### Computed surface energy, work function and density of states near the Fermi level of films that contain niobium

The table lists surface energy, work function and density of states near the Fermi level for 12 films that contain niobium. All values were calculated with PBE in the unnamed plane-wave code.

| crystal | crystal structure | film | surface energy (J/m²) | work function (eV) | DOS within 0.2 eV of the Fermi level (states/eV per atom) |
|---|---|---|---|---|---|
| Ta2NbC3(10-10) | P-3m1 | 11.0 Å | 3.3 | 4.208 | 0.416 |
| TaNb2N3(010) | Amm2 | 7.4 Å | 2.9 | 4.183 | 0.553 |
| Nb2V2CN3(010) | Cm | 6.1 Å | 2.2 | 3.827 | 0.567 |
| HfNbN2(010) | C2/m | 7.7 Å | 2.4 | 3.961 | 0.607 |
| NbMo2CN2(11-20) | P3m1 | 5.8 Å | 2.6 | 4.238 | 0.618 |
| HfNbAlC(11-20) | P-3m1 | 8.0 Å | 2.4 | 3.349 | 0.685 |
| TaNb3AsP3(010) | Cm | 5.0 Å | 2.5 | 4.562 | 0.764 |
| TiNbSiGe(010) | Cm | 7.2 Å | 1.7 | 4.160 | 0.772 |
| TiNb3N4(11-20) | P-6m2 | 4.4 Å | 2.7 | 3.775 | 0.789 |
| TaNb5N6(10-10) | P-62m | 4.4 Å | 2.9 | 3.785 | 0.884 |
| Ta2NbSi2Ge4(001) | C222 | 6.7 Å | 1.8 | 4.264 | 1.048 |
| Nb2VSn(010) | Ama2 | 7.3 Å | 2.0 | 4.437 | 1.143 |

In this table, surface energy and work function show no clear relation. The work function is largest for TaNb3AsP3(010) and smallest for HfNbAlC(11-20), at 4.562 eV and 3.349 eV respectively.